For 12 point defects in crystals that contain oxygen, maximum atomic spin moment and maximum gap near the Fermi level were calculated with RS-DDH, using the unnamed code. The table gives the results. Structures come from an earlier relaxation with r2SCAN.

| crystal | crystal structure | defect | max. spin moment of an atom (μB) | max. gap near the Fermi level (eV) |
|---|---|---|---|---|
| Ca2Ga2O5 | Ima2 | Zn-doped, cell of 36 atoms | 0.194 | 3.118 |
| CaGa2O4 | spinel | Na-doped, cell of 28 atoms | 0.249 | 3.661 |
| ScVO4 | I4_1/a | Pb-doped, cell of 24 atoms | 0.275 | 2.860 |
| AlCuO2 | P6_3/mmc | Pt-doped, cell of 32 atoms | 0.282 | 1.119 |
| Ga4GeO8 | C2/m | Cd-doped, cell of 26 atoms | 0.286 | 2.547 |
| SiO2 | P4_12_12 | 12.5% Au | 0.336 | 3.502 |
| TaInO4 | P2/c | Ge-doped, cell of 24 atoms | 0.398 | 3.685 |
| Sr2Ti3O8 | C2/m | Ta-doped, cell of 26 atoms | 0.683 | 3.314 |
| MgTi2O5 | Cmcm | Cu-doped, cell of 48 atoms | 0.771 | 4.110 |
| MoO3 | P2_1/c | Ir-doped, cell of 32 atoms | 1.063 | 1.421 |
| Ni2SiO4 | spinel | As-doped, cell of 56 atoms | 1.722 | 1.685 |
| BiFeO3 | R3c | Se-doped, cell of 40 atoms | 3.940 | 1.449 |

Of all entries, Cu-doped MgTi2O5 shows the largest maximum gap near the Fermi level (4.110 eV) and Pt-doped AlCuO2 the smallest (1.119 eV). No clear link between maximum gap near the Fermi level and maximum atomic spin moment appears here. Similar maximum gap near the Fermi level does not mean similar maximum atomic spin moment. For Ir-doped MoO3 and Se-doped BiFeO3, the maximum gap near the Fermi level is 1.421 eV and 1.449 eV, the maximum atomic spin moment 1.063 μB and 3.940 μB.